The values of longitudinal speed of sound, formation energy and band gap shown here for 14 crystals that contain bromine come from PBE calculations carried out in Quantum ESPRESSO.

```
crystal,structure,longitudinal speed of sound (km/s),formation energy (eV/atom),band gap (eV)
Cs2Ca2BrCl5,I4/mmm,3.668,-2.30,4.974
SrBr2,fluorite,3.211,-2.24,4.135
Cs2Ca2Br5Cl,I4/mmm,3.161,-2.13,4.422
Cs8BaPbBr12,R-3,2.059,-1.85,3.974
Cs3KBr4,Im-3m,2.355,-1.81,3.921
CsK3Br4,Im-3m,2.678,-1.77,3.815
Li4Br3Cl,Pm-3m,3.975,-1.67,5.187
NaBr,rock salt,3.332,-1.66,4.059
CsScPBr,R3m,3.630,-1.26,1.811
Rb2WBr6,Fm-3m,1.913,-1.13,0.000
CaPdBr6,R-3,2.715,-0.92,0.714
ScV2BrN2,P-6m2,6.630,-0.92,0.000
RbPb2PBr2,P-6m2,2.799,-0.82,0.287
K4H3Br,Pm-3m,3.888,-0.55,3.240
```

- In this set, Rb2WBr6 has the lowest longitudinal speed of sound, at 1.913 km/s, and ScV2BrN2 the highest longitudinal speed of sound, at 6.630 km/s.
- There is no clear trend linking the longitudinal speed of sound to the band gap in this set.
- The longitudinal speed of sound of CsK3Br4 and of CaPdBr6 is nearly identical, at 2.678 km/s and 2.715 km/s, yet the band gap is 3.815 eV for CsK3Br4 and 0.714 eV for CaPdBr6.